The table gives calculated values of the density of states near the Fermi level and work function for 11 films with (001) faces. The calculations were done in VASP with LDA. For the relaxation of the crystal structures, r2SCAN was used, a different method from the one behind these values.

\begin{tabular}{lrrrr}
\hline
crystal & crystal structure & film & DOS within 0.2 eV of the Fermi level (states/eV per atom) & work function (eV) \\
\hline
ZrN(001) & rock salt & 20.5 Å & 0.35 & 2.6 \\
LiTiO2(001) & I4\_1/amd & 8.4 Å & 0.26 & 2.8 \\
YS(001) & rock salt & 10.9 Å & 0.52 & 2.8 \\
Ti3CN2(001) & I4/mmm & 12.7 Å & 0.36 & 3.4 \\
MgZn2(001) & C2/c & 12.1 Å & 0.28 & 4.0 \\
TaNb2Al9(001) & Immm & 17.2 Å & 0.35 & 4.5 \\
NiPdSiGe(001) & P2\_1 & 16.7 Å & 0.41 & 4.8 \\
TiSiGe(001) & P2/c & 6.3 Å & 0.53 & 4.8 \\
NiSi(001) & P2\_13 & 6.7 Å & 0.37 & 4.9 \\
Ni2Cu5(001) & C2/m & 14.9 Å & 0.63 & 5.0 \\
AuO(001) & C2/c & 7.7 Å & 0.83 & 6.2 \\
\hline
\end{tabular}

Of the crystals in the table, AuO(001) has the largest work function, at 6.2 eV, and ZrN(001) has the smallest work function, at 2.6 eV. When the crystals are compared, those with a higher density of states near the Fermi level usually also show a larger work function, though there may be exceptions. YS(001) and TaNb2Al9(001) go against this tendency. YS(001) has the higher density of states near the Fermi level of the two (0.52 states/eV per atom against 0.35 states/eV per atom), but its work function (2.8 eV) is smaller than that of TaNb2Al9(001) (4.5 eV). The mean work function is 4.9 eV for the 3 crystals that contain nickel and 3.9 eV for the others.